## Computed volume per atom and formation energy of crystals that contain selenium

For 12 crystals that contain selenium, volume per atom and formation energy were calculated with PBEsol in the unnamed code and are tabulated below. The mean atomic mass is not a calculated result but follows from the formula.

| crystal | structure | mean atomic mass (u) | volume per atom (Å³) | formation energy (eV/atom) |
|---|---|---|---|---|
| BaNiSe3 | P6_3/mmc | 86.6 | 22.933 | -0.8953 |
| MgZn3Se2S2 | P3m1 | 55.3 | 21.603 | -0.8845 |
| BaFe2Se3 | Pnma | 81.0 | 22.697 | -0.7953 |
| ZnCdSeS | Pmm2 | 72.2 | 23.408 | -0.6558 |
| Zn6SeS5 | P-62m | 52.6 | 16.429 | -0.5089 |
| AlPSe2S2 | C2 | 46.7 | 23.782 | -0.4673 |
| Sn2Pb6Te2Se5S | Pm | 135.2 | 29.100 | -0.4527 |
| Cd2Pb2Te3Se | Pmmm | 137.6 | 28.984 | -0.3258 |
| Pb2Se3S | Fmm2 | 113.9 | 25.380 | -0.3189 |
| Cu4SeO | P-43m | 58.2 | 16.924 | -0.0927 |
| RbTe2Se6 | R-3m | 90.5 | 33.799 | -0.0482 |
| CrReSe6 | P4/m | 89.0 | 22.994 | 0.0495 |

Extremes of volume per atom: RbTe2Se6 at 33.799 Å³ and Zn6SeS5 at 16.429 Å³. Mean atomic mass and volume per atom tend to increase together across the table. One departure: BaFe2Se3 exceeds AlPSe2S2 in mean atomic mass (81.0 u against 46.7 u), while its volume per atom of 22.697 Å³ is smaller than the 23.782 Å³ of AlPSe2S2. The 3 crystals that contain tellurium have a mean volume per atom of 30.628 Å³, against 21.794 Å³ for the rest.